The table below lists the mean nearest-neighbour distance and density of 15 crystals of space group I-4m2, calculated with SevenNet-l3i5 in SevenNet. Unlike the other columns, the mean atomic mass follows from the formula alone and was not calculated.

```
crystal      mean nearest-neighbour distance (Å)  mean atomic mass (u)  density (g/cm³)
LuNbSiGeO8                                  1.77                  41.4              5.9
HfTiGe2O8                                   1.81                  41.6              6.1
CoSbO4                                      2.00                  40.8              5.5
TiNbO4                                      2.02                  34.1              4.5
LiLaNb2O7                                   2.04                  40.3              4.7
NbBiO4                                      2.06                  61.0              6.2
MgZn2S3                                     2.38                  41.9              3.3
Si2Sn3C                                     2.44                  70.7              5.0
AlGa2As3                                    2.49                  65.2              4.5
Ge4Pb                                       2.56                  99.5              6.0
BaCoNiAs2                                   2.57                  81.0              6.6
WMoGe                                       2.60                 117.5             11.4
CeGa3Pt                                     2.66                 108.9              9.4
Cd2PbSe2S                                   2.70                 103.7              5.4
Sc2GeTe2Se2                                 2.82                  82.2              5.1
```

There is a tendency for the mean atomic mass to be higher where the mean nearest-neighbour distance is larger. Compared with LuNbSiGeO8, TiNbO4 has the larger mean nearest-neighbour distance (2.02 Å against 1.77 Å), but its mean atomic mass, 34.1 u, is lower than the 41.4 u of LuNbSiGeO8. Although the mean nearest-neighbour distance of BaCoNiAs2 (2.57 Å) is close to that of WMoGe (2.60 Å), their mean atomic mass differs clearly, at 81.0 u and 117.5 u. Of all entries, Sc2GeTe2Se2 has the largest mean nearest-neighbour distance (2.82 Å) and LuNbSiGeO8 the smallest (1.77 Å).